Calculated maximum atomic spin moment and outward shift of the neighbours for 13 point defects in crystals that contain oxygen. Method: r2SCAN. Code: VASP.

| crystal | crystal structure | defect | max. spin moment of an atom (μB) | mean outward shift of neighbours (Å) |
|---|---|---|---|---|
| Y2ScAlO6 | R-3 | Y vacancy, cell of 39 atoms | 0.55 | 0.18 |
| TaVO5 | Pnma | O vacancy (site 1 of 4), cell of 27 atoms | 1.45 | 0.32 |
| Zr2SiGeO8 | I-4 | Zr vacancy (site 2 of 2), cell of 23 atoms | 0.65 | 0.20 |
| YAlO3 | Imma | Y vacancy, cell of 39 atoms | 0.61 | 0.13 |
| SiGeO4 | Pnc2 | Si vacancy, cell of 23 atoms | 0.61 | 0.11 |
| ScAl2InO6 | R3 | Al vacancy (site 2 of 2), cell of 39 atoms | 0.50 | 0.21 |
| MgNiO2 | R-3m | O vacancy, cell of 27 atoms | 1.64 | -0.01 |
| TaNbV2O8 | Cmm2 | O vacancy (site 1 of 4), cell of 23 atoms | 2.14 | 0.09 |
| LaYH6O6 | P-6 | H vacancy (site 2 of 2), cell of 27 atoms | 0.70 | 0.12 |
| ZrTi2Pb3O9 | Pmm2 | Zr-on-Pb antisite (site 1 of 2), cell of 30 atoms | 0.42 | -0.10 |
| BaPbO3 | Imma | Pb vacancy, cell of 29 atoms | 0.59 | 0.11 |
| CrGaO3 | R3c | Ga-on-Cr antisite, cell of 40 atoms | 2.90 | -0.01 |
| TiSiO4 | C2/m | Ti vacancy, cell of 35 atoms | 0.86 | 0.21 |

No clear link between outward shift of the neighbours and maximum atomic spin moment in this table. The O vacancy in TaVO5 has the largest outward shift of the neighbours in the table, 0.32 Å. The Zr-on-Pb antisite in ZrTi2Pb3O9 has the smallest, -0.10 Å.